For 10 point defects in crystals that contain oxygen I computed the substitution energy, distance to the site's neighbours and gap between filled and empty levels with r2SCAN+D3(BJ)-ATM in the unnamed plane-wave code. The table gives the results.

| crystal | crystal structure | defect | substitution energy (eV) | mean distance to neighbours (Å) | gap between filled and empty levels (eV) |
|---|---|---|---|---|---|
| Sr3Ti2O7 | I4/mmm | Zr-doped, cell of 48 atoms | −0.07 | 2.05 | 2.4 |
| CaMoO4 | I4_1/a | W-doped, cell of 48 atoms | −0.74 | 1.79 | 3.8 |
| HfO2 | P4_2/nmc | W-doped, cell of 48 atoms | 6.30 | 2.02 | 2.0 |
| SiO2 | P4_2/mnm | B-doped, cell of 24 atoms | 5.54 | 1.92 | 0.0 |
| KNbO3 | Amm2 | W-doped, cell of 30 atoms | 2.20 | 1.94 | 0.0 |
| Hf3TiO8 | P-43m | Nb-doped, cell of 48 atoms | 2.44 | 1.97 | 0.0 |
| BaSrZr2O6 | I-42m | Ta-doped, cell of 40 atoms | 2.50 | 2.01 | 0.0 |
| K3NaSe2O8 | P-3m1 | Nb-doped, cell of 42 atoms | −3.64 | 1.84 | 0.0 |
| KClO3 | P2_1/m | Se-doped, cell of 40 atoms | −1.39 | 1.66 | 1.3 |
| MgAl2O4 | Cmcm | As-doped, cell of 70 atoms | 11.25 | 2.26 | 1.5 |

- At the top of the range in substitution energy is As-doped MgAl2O4 with 11.25 eV, at the bottom Nb-doped K3NaSe2O8 with −3.64 eV.
- As a tendency, I see a larger distance to the site's neighbours in the crystals whose substitution energy is higher.
- Compared with Zr-doped Sr3Ti2O7, B-doped SiO2 has a higher substitution energy (5.54 eV against −0.07 eV) and still a distance to the site's neighbours that is smaller (1.92 Å against 2.05 Å).
- Taking the 3 crystals that contain potassium separately, I get a mean substitution energy of −0.94 eV. The other crystals average 3.89 eV.

The defects are neutral, and their energies refer to atoms exchanged with the pure elements.